### Computed substitution energy and density of states near the Fermi level of point defects in crystals that contain iridium

We run SIESTA with PBE on 12 point defects in crystals that contain iridium and report their calculated substitution energy and density of states near the Fermi level in the table.

| crystal | crystal structure | defect | substitution energy (eV) | DOS within 0.4 eV of the Fermi level (states/eV per atom) |
|---|---|---|---|---|
| TiIrO4 | Pmmm | N-doped, cell of 24 atoms | 3.357 | 0.34 |
| Al4RhIr | I4/mmm | Zn-doped, cell of 24 atoms | 2.550 | 0.32 |
| TaCo2Ir | P4/mmm | Ag-doped, cell of 32 atoms | 2.102 | 0.89 |
| Pt3IrSi4 | Pm | Sb-doped, cell of 32 atoms | 1.939 | 0.25 |
| PtIrO4 | P-42_1m | N-doped, cell of 24 atoms | 1.580 | 0.53 |
| IrRu | R-3m | In-doped, cell of 32 atoms | 1.214 | 1.00 |
| Ir | fcc | Pd-doped, cell of 27 atoms | 0.527 | 0.98 |
| IrO2 | P4_2/mnm | F-doped, cell of 24 atoms | 0.358 | 0.48 |
| LaIn5Ir | P4/mmm | Al-doped, cell of 28 atoms | 0.287 | 0.38 |
| Ti6Al16Ir7 | Fm-3m | Ge-doped, cell of 29 atoms | 0.284 | 0.41 |
| ScIr2 | cubic Laves | Lu-doped, cell of 24 atoms | -0.302 | 0.78 |
| IrWO4 | Cmmm | Sc-doped, cell of 24 atoms | -4.500 | 0.36 |

Across the table, the density of states near the Fermi level gives no clear guide to the substitution energy. In-doped IrRu shows the highest density of states near the Fermi level in the table (1.00 states/eV per atom), while Sb-doped Pt3IrSi4 shows the lowest (0.25 states/eV per atom).

The defects are neutral, and their energies refer to atoms exchanged with the pure elements.